The table below lists the density and volume per atom of 9 crystals of space group I4mm that contain phosphorus, calculated with PBE in VASP.

```
crystal    density (g/cm³)  volume per atom (Å³)
EuFe2AsP             7.617                 16.11
BaCu2PBr             5.016                 24.85
In4BAs4P             5.918                 22.47
BaCu2PI              5.493                 25.53
GaIn4As4P            6.335                 22.53
Ca4BiPO              3.976                 24.84
BaCu2PCl             4.434                 24.78
SrPd2AsP             7.045                 19.16
Ca4SbPO              3.217                 24.26
```

Crystals with a larger volume per atom mostly have a lower density. For BaCu2PI (volume per atom 25.53 Å³, density 5.493 g/cm³) and Ca4SbPO (volume per atom 24.26 Å³, density 3.217 g/cm³), the tendency fails: the larger volume per atom belongs to BaCu2PI, yet its density is higher. Although BaCu2PI has the larger volume per atom, it is the denser of the two because its atoms are heavier on average, 84 u against 47 u for Ca4SbPO. Density is the mean atomic mass divided by the volume per atom, so this difference in mass accounts for the result. Moving one element down its group gives the series BaCu2PCl 4.434 g/cm³, BaCu2PBr 5.016 g/cm³, BaCu2PI 5.493 g/cm³, and along it the density grows with each step.